# Crystals of space group Pmm2: volume per atom and density

For this part of the report, 12 crystals of space group Pmm2 were calculated with r2SCAN in VASP 6.6.1, and their volume per atom and density are given in the table. Unlike the other columns, the mean atomic mass did not come from the calculations, since it follows from the formula alone.

\begin{tabular}{lrrr}
\hline
crystal & mean atomic mass (u) & volume per atom (Å³) & density (g/cm³) \\
\hline
CdPbSeS & 107.66 & 32.11 & 5.57 \\
MgCdHg2Se4 & 106.72 & 28.56 & 6.21 \\
ZnSnBiP & 106.01 & 28.16 & 6.25 \\
SnPbSeS & 109.24 & 27.57 & 6.58 \\
ZnSnSbP & 84.21 & 26.81 & 5.21 \\
Si2Ge3Pb2C & 87.56 & 23.04 & 6.31 \\
MgZnP2C2 & 29.28 & 16.46 & 2.95 \\
HfTiW2Si4 & 88.30 & 15.53 & 9.44 \\
HfTi2MoSi4 & 60.31 & 15.48 & 6.47 \\
ScCuSO & 39.14 & 14.79 & 4.39 \\
Rb2TaNbO6 & 54.08 & 13.54 & 6.63 \\
K2NbSbO6 & 38.89 & 12.65 & 5.10 \\
\hline
\end{tabular}

When the crystals were compared, those with a larger volume per atom mostly also had a higher mean atomic mass. The trend was broken by MgZnP2C2 and Rb2TaNbO6: although the volume per atom of MgZnP2C2 (16.46 Å³) was larger than that of Rb2TaNbO6 (13.54 Å³), its mean atomic mass (29.28 u) was lower than that of Rb2TaNbO6 (54.08 u). A second departure from the tendency appeared for MgCdHg2Se4 against SnPbSeS. The larger volume per atom belonged to MgCdHg2Se4 (28.56 Å³, compared with 27.57 Å³ for SnPbSeS), but the mean atomic mass we calculated for MgCdHg2Se4 (106.72 u) is lower than that for SnPbSeS (109.24 u). For the 3 crystals that contain selenium, the mean volume per atom came to 29.41 Å³, compared with 18.50 Å³ for all the others.